Table of minimum direct gaps for crystals that contain zirconium

This page collects the calculated minimum direct gaps of 7 crystals that contain zirconium, obtained with PBE in CP2K 2026.2. Structures come from an earlier relaxation with PBEsol. The mean atomic mass is not a calculated result but follows from the formula.

```json
[
  {"crystal": "Ba3ZrTi2O9 (P-3m1)", "minimum direct gap (eV)": 2.3, "mean atomic mass (u)": 50},
  {"crystal": "BaSrZrTiO6 (P4_2/m)", "minimum direct gap (eV)": 2.5, "mean atomic mass (u)": 46},
  {"crystal": "Zr4SiO10 (R-3m)", "minimum direct gap (eV)": 2.6, "mean atomic mass (u)": 37},
  {"crystal": "ZrTi2O6 (C222)", "minimum direct gap (eV)": 3.9, "mean atomic mass (u)": 31},
  {"crystal": "Zr3HfO8 (Pm-3m)", "minimum direct gap (eV)": 3.5, "mean atomic mass (u)": 48},
  {"crystal": "Sr2ZrTiO6 (Pmm2)", "minimum direct gap (eV)": 2.9, "mean atomic mass (u)": 41},
  {"crystal": "BaSrZrSnO6 (F-43m)", "minimum direct gap (eV)": 4.4, "mean atomic mass (u)": 53}
]
```

BaSrZrSnO6 tops the table in minimum direct gap with 4.4 eV, while Ba3ZrTi2O9 is at the bottom with 2.3 eV. The minimum direct gap says little about the mean atomic mass in this set of crystals.